### Calculated substitution energy and maximum gap near the Fermi level of nitrogen-doped crystals

Each of the 10 nitrogen-doped crystals in this table comes with its substitution energy and maximum gap near the Fermi level, as calculated with PBE in GPAW 26.7.0.

| crystal | crystal structure | defect | substitution energy (eV) | max. gap near the Fermi level (eV) |
|---|---|---|---|---|
| Zr3HfO8 | I-42m | N-doped, cell of 24 atoms | 5.5 | 2.746 |
| YScTa2O8 | P2 | N-doped, cell of 24 atoms | 5.3 | 2.676 |
| ZrTiPb2O6 | Pmm2 | N-doped, cell of 30 atoms | 5.1 | 1.855 |
| ZrTi3O8 | C222 | N-doped, cell of 36 atoms | 5.1 | 1.012 |
| TiO2 | P4_2/mnm | N-doped, cell of 24 atoms | 5.0 | 1.131 |
| SnSiO4 | C222_1 | N-doped, cell of 24 atoms | 4.8 | 1.329 |
| TaNbO5 | P2/m | N-doped, cell of 28 atoms | 4.7 | 0.890 |
| SiGeO4 | Cmmm | N-doped, cell of 24 atoms | 4.3 | 1.838 |
| Cu2O | Cmme | N-doped, +2.4% biaxial strain in the (110) plane, cell of 24 atoms | 2.5 | 0.386 |
| SiC | I-4m2 | N-doped, +1% biaxial strain in the (001) plane, cell of 32 atoms | -0.3 | 1.056 |

Of all the crystals here, N-doped Zr3HfO8 has the largest maximum gap near the Fermi level (2.746 eV) and N-doped Cu2O the smallest (0.386 eV). A larger maximum gap near the Fermi level mostly comes with a higher substitution energy. N-doped SiGeO4 and N-doped ZrTi3O8 go against this trend. N-doped SiGeO4 has the larger maximum gap near the Fermi level (1.838 eV against 1.012 eV), yet its substitution energy is lower, at 4.3 eV against 5.1 eV.

The defect energies are for neutral defects, with atoms exchanged with the pure elements.